**Crystals of space group R3m that contain oxygen: calculated minimum direct gaps**

For 12 crystals of space group R3m that contain oxygen, the minimum direct gaps were calculated with HSE03 using VASP, and the results are collected in the following table. Before these calculations, the structures were relaxed with a different method, PBEsol. The mean atomic mass listed in the table is obtained from the formula, not from the calculations.

<table>
<tr><th>crystal</th><th>minimum direct gap (eV)</th><th>mean atomic mass (u)</th></tr>
<tr><td>MgTiO3</td><td>4.483</td><td>24.0</td></tr>
<tr><td>GaInCdO4</td><td>1.988</td><td>51.6</td></tr>
<tr><td>KHO</td><td>5.043</td><td>18.7</td></tr>
<tr><td>Zn2In2CdO6</td><td>1.504</td><td>51.7</td></tr>
<tr><td>HfTiPb2O6</td><td>4.003</td><td>73.7</td></tr>
<tr><td>CaTiO3</td><td>4.211</td><td>27.2</td></tr>
<tr><td>MgGaInO4</td><td>3.619</td><td>39.0</td></tr>
<tr><td>Zn2Ga2CdO6</td><td>1.549</td><td>43.5</td></tr>
<tr><td>PbTiO3</td><td>3.216</td><td>60.6</td></tr>
<tr><td>SrTiO3</td><td>3.462</td><td>36.7</td></tr>
<tr><td>NaHO</td><td>5.023</td><td>13.3</td></tr>
<tr><td>InGaZnO4</td><td>2.705</td><td>44.8</td></tr>
</table>

The minimum direct gap ranges from 1.504 eV for Zn2In2CdO6 to 5.043 eV for KHO. In these crystals, a larger minimum direct gap generally goes along with a lower mean atomic mass. Comparing HfTiPb2O6 with Zn2Ga2CdO6 shows a departure from the tendency: HfTiPb2O6 has the larger minimum direct gap (4.003 eV versus 1.549 eV) but the higher mean atomic mass (73.7 u versus 43.5 u). The 3 crystals that contain cadmium have a mean minimum direct gap of 1.680 eV, while the mean for the remaining crystals is 3.974 eV.